Calculated density of states near the Fermi level and substitution energy of tungsten-doped crystals

Listed below are 11 tungsten-doped crystals with their density of states near the Fermi level and substitution energy, all calculated with HSE06 using the unnamed code.

| crystal | crystal structure | defect | DOS within 0.4 eV of the Fermi level (states/eV per atom) | substitution energy (eV) |
|---|---|---|---|---|
| BaSi2 | CdI2 type | W-doped, cell of 27 atoms | 0.36 | 4.696 |
| Ti4O5 | I4/m | W-doped, cell of 36 atoms | 0.20 | 4.363 |
| HfB2 | P6/mmm | W-doped, cell of 24 atoms | 0.13 | 2.929 |
| Hf2InN | P6_3/mmc | W-doped, cell of 32 atoms | 0.29 | 2.920 |
| VB2 | P6/mmm | W-doped, cell of 24 atoms | 0.27 | 2.147 |
| Sc7P3 | P6_3mc | W-doped, cell of 40 atoms | 0.53 | 0.850 |
| V3Pt | Pm-3n | W-doped, cell of 32 atoms | 0.78 | 0.814 |
| VIr3 | Cu3Au type | W-doped, cell of 32 atoms | 0.36 | 0.802 |
| VRh | P4/mmm | W-doped, cell of 32 atoms | 0.76 | 0.491 |
| GaMo2C | P6_3/mmc | W-doped, cell of 32 atoms | 0.44 | 0.410 |
| Pd | fcc | W-doped, cell of 27 atoms | 1.05 | −2.068 |

The values of substitution energy span from 4.696 eV for W-doped BaSi2 down to −2.068 eV for W-doped Pd. As a tendency, the substitution energy and the density of states near the Fermi level move in opposite directions. The tendency does not hold for W-doped V3Pt and W-doped GaMo2C. Although W-doped V3Pt has a higher substitution energy, 0.814 eV against 0.410 eV, its density of states near the Fermi level of 0.78 states/eV per atom is higher than the 0.44 states/eV per atom of W-doped GaMo2C. W-doped V3Pt and W-doped VIr3 have nearly the same substitution energy (0.814 eV and 0.802 eV) but clearly different densities of states near the Fermi level (0.78 states/eV per atom and 0.36 states/eV per atom).

The defects considered here are neutral. Defect energies are given for exchange of atoms with the pure elements.